Calculated mean nearest-neighbour distance, electron affinity and minimum direct gap for sheets that contain bismuth

None of the values in this table are measured. The mean nearest-neighbour distance, electron affinity and minimum direct gap of these 6 sheets that contain bismuth come from vdW-DF-C09 calculations carried out in SIESTA 5.4.2.

| crystal | form | mean nearest-neighbour distance (Å) | electron affinity (eV) | minimum direct gap (eV) |
|---|---|---|---|---|
| GeBi2Te4 | 2 layers | 3.0450 | 4.21 | 0.64 |
| BiSbTe3 | 2 layers | 3.0646 | 4.42 | 0.53 |
| Bi2Te3 | single layer | 3.1051 | 4.30 | 1.29 |
| SnBi2Te4 | single layer | 3.1072 | 4.29 | 1.00 |
| PbBi2Te4 | single layer | 3.1340 | 4.31 | 1.37 |
| SrBi2Te4 | single layer | 3.1575 | 4.36 | 1.39 |

On the whole, minimum direct gap and mean nearest-neighbour distance move in the same direction here. Crystals with a larger minimum direct gap mostly show a larger mean nearest-neighbour distance. GeBi2Te4 and BiSbTe3 run against this: GeBi2Te4 has the larger minimum direct gap (0.64 eV against 0.53 eV), yet its mean nearest-neighbour distance is smaller (3.0450 Å against 3.0646 Å). If we sort the table by mean nearest-neighbour distance, SrBi2Te4 comes out on top with 3.1575 Å and GeBi2Te4 at the bottom with 3.0450 Å.